### Crystals with the half-Heusler structure and their volume per atom and maximum zone-centre phonon frequency without LO shift

So far, 9 crystals with the half-Heusler structure have been calculated with PET-OMat-S in UPET, and their volume per atom and maximum zone-centre phonon frequency without LO shift are listed in the table.

| crystal | volume per atom (Å³) | max. phonon at Γ, no LO shift (cm⁻¹) |
|---|---|---|
| ZnAuAs | 20.1 | 88.7 |
| MnPtSn | 20.0 | 163.5 |
| CuPtIr | 15.8 | 265.8 |
| PbHF | 17.2 | 551.3 |
| PtMoSi | 17.4 | 216.4 |
| GaInPt | 20.6 | 147.5 |
| SrHF | 16.8 | 775.5 |
| ZnHF | 10.3 | 643.1 |
| HfPdSn | 21.4 | 180.6 |

As a rule, a larger volume per atom goes along with a lower maximum zone-centre phonon frequency without LO shift in this table. The trend does not hold for HfPdSn and ZnAuAs. Although HfPdSn has the larger volume per atom (21.4 Å³ against 20.1 Å³), its maximum zone-centre phonon frequency without LO shift is higher: 180.6 cm⁻¹ against 88.7 cm⁻¹. The largest volume per atom in the table belongs to HfPdSn, at 21.4 Å³, and the smallest to ZnHF, at 10.3 Å³.